# Computed values of density and volume per atom in crystals that contain titanium

Below are density and volume per atom for 7 crystals that contain titanium. Every value is a calculated result. The calculations used PBEsol and were run in VASP.

| crystal | density (g/cm³) | volume per atom (Å³) |
|---|---|---|
| TiO2 (C2/c) | 2.704 | 16.4 |
| TiAlN2 (R-3m) | 4.829 | 8.8 |
| Ti3GaO6 (R3) | 5.049 | 10.2 |
| TiPt2SnS8 (C2/m) | 5.520 | 20.4 |
| ZrHfTi2Si4 (Pmm2) | 6.182 | 16.0 |
| TiPt4Mo (F-43m) | 16.033 | 16.0 |
| HfTi3C4 (Pmmm) | 7.046 | 10.9 |

In this table, the volume per atom and the density show no clear relation. Density is the mean atomic mass divided by the volume per atom. With mass in u and volume in Å³, multiplying the quotient by 1.6605 gives g/cm³. The volume per atom is largest for TiPt2SnS8 (20.4 Å³) and smallest for TiAlN2 (8.8 Å³).